### Calculated density, volume per atom and formation energy for crystals of space group P2_1/c

Let us work through a set of 14 crystals of space group P2_1/c. Their density, volume per atom and formation energy were calculated with VASP at the PBEsol level and are listed below. Note the difference in kind here: the mean atomic mass comes from the formula alone, not from the calculations.

```
crystal	density (g/cm³)	volume per atom (Å³)	formation energy (eV/atom)	mean atomic mass (u)
CaMg2WO6	5.3	11.46	-2.65	36.9
ZrO2	5.9	11.65	-3.57	41.1
MgAlPO5	2.7	12.47	-2.81	20.3
SrCrO4	4.0	14.14	-2.47	33.9
CaLa2ZrO6	5.9	14.28	-3.42	50.5
CrPbO4	6.2	14.44	-1.72	53.9
K2Zn2O3	4.1	14.80	-1.43	36.7
Pd2SiGe	8.6	15.19	-0.57	78.4
ZnNiS4	4.5	15.51	-0.38	42.1
TiTe2O6	4.6	16.11	-1.76	44.3
MgP4	2.5	19.30	-0.32	29.6
Cu2BiS3	5.7	20.88	-0.23	72.0
BaGa2As2	5.6	25.25	-0.64	85.3
CsInSe3	4.7	34.59	-0.70	96.9
```

Now compare density with mean atomic mass. On the whole, the crystals with a higher density are also the ones whose mean atomic mass is higher. A departure from this is found for ZrO2 and CsInSe3. Although the density of ZrO2 is higher (5.9 g/cm³ versus 4.7 g/cm³), its mean atomic mass is lower (41.1 u versus 96.9 u).

The reason CsInSe3 is less dense than ZrO2, despite its heavier atoms, is the volume per atom, 34.59 Å³ for CsInSe3 against 11.65 Å³ for ZrO2. A further exception is found with CrPbO4 and BaGa2As2. Of the two, CrPbO4 has the higher density, 6.2 g/cm³ compared with 5.6 g/cm³ for BaGa2As2, but its mean atomic mass is lower, at 53.9 u against 85.3 u. Although its atoms are heavier, BaGa2As2 is the less dense of the two, because they take up more room: 25.25 Å³ per atom against 14.44 Å³ for CrPbO4. The mean density is 3.5 g/cm³ for the 3 crystals that contain magnesium and 5.4 g/cm³ for those that do not. These calculations say nothing about whether each crystal can be made, and a few exist only on paper.